Table below has 9 crystals of space group R3m. Columns: formation energy and density. All values calculated with PBE in VASP.

\begin{tabular}{lrr}
\hline
crystal & formation energy (eV/atom) & density (g/cm³) \\
\hline
AlGa5InSb7 & -0.1461 & 5.1 \\
GaIn3As3P & -0.2289 & 5.1 \\
GdY2Fe9 & -0.0387 & 7.6 \\
ZnGeAsP & -0.0739 & 4.5 \\
Cd2SeS & -0.6206 & 5.0 \\
Be2Cd3S5 & -0.6529 & 4.0 \\
Si6Ge3SnC4 & 0.1751 & 4.4 \\
AlIn6Sb3As4 & -0.1759 & 5.2 \\
Ga3InSb2As2 & -0.2064 & 5.2 \\
\hline
\end{tabular}

The formation energy of Si6Ge3SnC4 is the highest here, 0.1751 eV/atom. That of Be2Cd3S5 is the lowest, -0.6529 eV/atom. Checked formation energy against density. No clear relation in this set. Densities here are likely slightly too low. PBE usually gives volumes slightly larger than measured. The calculations say nothing about whether each crystal can be made. Some of them exist only on paper.